Comparing crystals of space group Im-3 by lattice parameter a and density

Below you will find 19 crystals of space group Im-3. Their lattice parameter a and density were calculated with PET-OMat-S, and UPET 0.3.1 was the program used. The mean atomic mass in the table is not a calculated result. It follows directly from the chemical formula.

\begin{tabular}{lrrr}
\hline
crystal & mean atomic mass (u) & a (Å) & density (g/cm³) \\
\hline
IrBi3 & 205 & 9.822 & 11.5 \\
IrSb3 & 139 & 9.396 & 8.9 \\
CaRu4Sb12 & 112 & 9.395 & 7.6 \\
RhSb3 & 117 & 9.368 & 7.6 \\
BaFe4Sb12 & 107 & 9.233 & 7.7 \\
CoSb3 & 106 & 9.114 & 7.4 \\
LaOs4As12 & 106 & 8.641 & 9.3 \\
IrAs3 & 104 & 8.604 & 8.7 \\
CeOs4P12 & 75 & 8.121 & 7.9 \\
CeRu4P12 & 54 & 8.085 & 5.8 \\
LaFe4P12 & 43 & 7.819 & 5.1 \\
TiGa12 & 68 & 7.770 & 6.3 \\
LuFe4P12 & 45 & 7.765 & 5.5 \\
NbGa12 & 72 & 7.759 & 6.6 \\
Ga12W & 79 & 7.723 & 7.4 \\
Ga12Mo & 72 & 7.712 & 6.8 \\
TaAl12 & 39 & 7.667 & 3.7 \\
Al12W & 39 & 7.594 & 3.8 \\
Al12Mo & 32 & 7.594 & 3.2 \\
\hline
\end{tabular}

As a general pattern, the mean atomic mass tends to be higher where the lattice parameter a is larger. Some crystals may not follow it. Not every pair follows it. Compare CeRu4P12 and Ga12W: the lattice parameter a of CeRu4P12 is 8.085 Å, that of Ga12W is 7.723 Å, but for the mean atomic mass we find 54 u for CeRu4P12 and 79 u for Ga12W, so the mean atomic mass of CeRu4P12 is lower.